**Results for crystals that contain cobalt: mean nearest-neighbour distance and maximum atomic spin moment**

Calculations with rVV10 in VASP gave the mean nearest-neighbour distance and maximum atomic spin moment of 14 crystals that contain cobalt, which are listed in the table.

| crystal | mean nearest-neighbour distance (Å) | max. spin moment of an atom (μB) |
|---|---|---|
| CoSBr (Pmmn) | 2.3220 | 0.091 |
| Hf3Co3Si2Ge (P-6) | 2.5271 | 0.262 |
| CoRu11 (Pmm2) | 2.6471 | 0.753 |
| CoNi2PtB2 (Fmm2) | 2.1759 | 0.900 |
| CrCoCuS4 (P222) | 2.1898 | 1.469 |
| CoCu2Au (F-43m) | 2.6143 | 1.596 |
| ZnCoTe2 (P-4m2) | 2.6740 | 1.755 |
| In3Co2Au3 (P3m1) | 2.6520 | 1.777 |
| ZnCoSe2 (P-4m2) | 2.4992 | 1.930 |
| ZnCoS2 (P-4m2) | 2.3655 | 1.953 |
| CdCoSe2 (P-4m2) | 2.6462 | 2.265 |
| TiCoCl6 (R3) | 2.3793 | 2.446 |
| CoCl2 (R-3m) | 2.4525 | 2.514 |
| CoCl2 (CdI2 type) | 2.4533 | 2.514 |

The series ZnCoS2 1.953 μB, ZnCoSe2 1.930 μB, ZnCoTe2 1.755 μB differed in one element only, taken down a group, and the maximum atomic spin moment dropped at each step. No clear relation between the maximum atomic spin moment and the mean nearest-neighbour distance appeared in this table. Averaged over the 3 crystals that contain chlorine, the maximum atomic spin moment was 2.491 μB, against 1.341 μB for the rest.